Computed band gaps for a set of crystals that contain antimony

Using HSE06 calculations run in the unnamed plane-wave code, the band gaps were determined for 16 crystals that contain antimony. The results are shown below. The geometries were taken from an earlier relaxation with PBEsol. The mean atomic mass listed in the table is obtained from the formula, not from the calculations.

```
crystal        structure  mean atomic mass (u)  band gap (eV)
VSbO4             P4/nbm                 39.45            0.7
B3SbAsP               Cm                 43.35            1.3
Sr3LiSbO6           R-3c                 44.32            5.1
V2BiSbO8            P422                 46.72            1.5
BiSbAsPO8             Pm                 47.05            4.7
Na3Sb           P6_3/mmc                 47.68            1.1
AlSb                Immm                 74.37            0.0
Al2In4Sb3P3           Cm                 80.95            0.8
GaIn3Sb2N2            Pm                 85.71            0.0
Ga3Sb2As           I-4m2                 87.94            0.7
AlGa5Sb6            P3m1                 92.18            0.9
Ge2BiSbSe5            Cm                 96.76            0.4
BaZnPdSb2         P4/nmm                110.53            0.0
InSb         zinc blende                118.29            0.4
In2BiSb              R3m                140.09            0.0
InAu12Sb3           Fmm2                177.73            0.0
```

Comparing V2BiSbO8 with BiSbAsPO8 is instructive here: their mean atomic mass differs only slightly, 46.72 u against 47.05 u, while their band gap is clearly different, 1.5 eV against 4.7 eV. The mean atomic mass and the band gap broadly move in opposite directions. Where the mean atomic mass is higher, the band gap is usually smaller. The trend does not hold for every pair. For BiSbAsPO8 the mean atomic mass is 47.05 u, higher than the 39.45 u of VSbO4, but the band gap of BiSbAsPO8 is 4.7 eV, which is larger than the 0.7 eV found for VSbO4. The same kind of departure appears for AlGa5Sb6 and AlSb. The mean atomic mass is higher for AlGa5Sb6 than for AlSb (92.18 u and 74.37 u), and yet the band gap of AlGa5Sb6 is larger (0.9 eV, compared with 0.0 eV). For the 4 crystals that contain oxygen, the band gap averages 3.0 eV. The remaining entries average 0.5 eV. Calculations of this kind do not show whether all of these crystals can actually be made, and some of them exist only on paper.